## Table of band gap and formation energy for crystals of space group C222_1

This table covers 13 crystals of space group C222_1. The band gap and formation energy shown for each were calculated with PBEsol, with VASP as the code.

| crystal | band gap (eV) | formation energy (eV/atom) |
|---|---|---|
| Ba2Si3Ge | 0.0 | −0.4229 |
| AlGaInSb2P | 0.2 | −0.1578 |
| SnSiO4 | 3.0 | −2.1096 |
| NaLiGa2Se4 | 1.9 | −0.8065 |
| Na2MgSiO4 | 3.7 | −2.5183 |
| TlFeNiTeS | 0.0 | −0.2358 |
| AlIn2B2Sb5 | 0.0 | 0.2865 |
| SiO2 | 5.6 | −2.8832 |
| LaAs3O9 | 3.0 | −1.7200 |
| Si2Ge3Sn | 0.4 | 0.0424 |
| AlIn2Sb3 | 0.2 | −0.0844 |
| Ga2AgAsSeS | 0.0 | −0.3860 |
| Hg3Te2Se | 0.0 | −0.1587 |

The band gap and the formation energy mostly move in opposite directions here. A crystal with a larger band gap usually has a lower formation energy. For Si2Ge3Sn against Ba2Si3Ge it works the other way: the larger band gap belongs to Si2Ge3Sn (0.4 eV against 0.0 eV), but the formation energy of Si2Ge3Sn is higher (0.0424 eV/atom against −0.4229 eV/atom). Looking at the formation energy, AlIn2B2Sb5 comes out on top with 0.2865 eV/atom, and SiO2 comes last with −2.8832 eV/atom.